Calculated band gaps of 10 crystals of space group I4/mmm are given below. Method: mBJ. Program: VASP. The crystal structures were relaxed beforehand with PBE. Mean atomic mass: from the formula, not from the calculations.

```
crystal,band gap (eV),mean atomic mass (u)
Sr4As2O,1.855,73.8
Ta2PbAs2O9,2.787,61.6
Sr3Hf2O7,5.092,61.0
Y2ScInN4,1.341,49.2
Y2Sc2InN5,1.302,45.3
YSc2InN4,1.452,43.7
Y2Sc2GaN5,1.220,40.7
SrC2,3.168,37.2
CaC2,2.777,21.4
MgC2,2.853,16.1
```

Sorting by band gap gives no clear pattern in mean atomic mass. Similar band gap, different mean atomic mass: Ta2PbAs2O9 (2.787 eV, 61.6 u) and CaC2 (2.777 eV, 21.4 u).